For 10 point defects in crystals that contain gallium we calculated the change in volume per atom and distance to the site's neighbours with PBE+D3, using GPAW. The results are collected in the table below.

| crystal | crystal structure | defect | change in volume (%) | mean distance to neighbours (Å) |
|---|---|---|---|---|
| Ga3InS4 | P3m1 | 25% Cl | −0.768 | 2.618 |
| GaAlP2 | R3m | 14.3% Ge | 0.275 | 2.414 |
| Ga4AsP3 | R-3m | Se-doped, cell of 32 atoms | 0.568 | 2.537 |
| Ga2SeS | R3m | 12.5% Cd | 0.845 | 2.534 |
| AlGa2N3 | P3m1 | C-doped, cell of 24 atoms | 1.285 | 1.986 |
| GaAlN2 | R-3m | 12.5% C | 1.826 | 2.093 |
| Ga2AsP | R3m | 14.3% Te | 2.765 | 2.691 |
| GaP | zinc blende | Pb-doped, cell of 32 atoms | 2.828 | 2.660 |
| GaN | wurtzite | P-doped, cell of 36 atoms | 3.415 | 2.244 |
| Al2GaInN4 | Pm | 25% C | 3.718 | 2.051 |

Knowing the distance to the site's neighbours of a crystal in this set does not tell you much about its change in volume per atom. The change in volume per atom spans a range from −0.768 % for Ga3InS4 with 25% Cl up to 3.718 % for Al2GaInN4 with 25% C.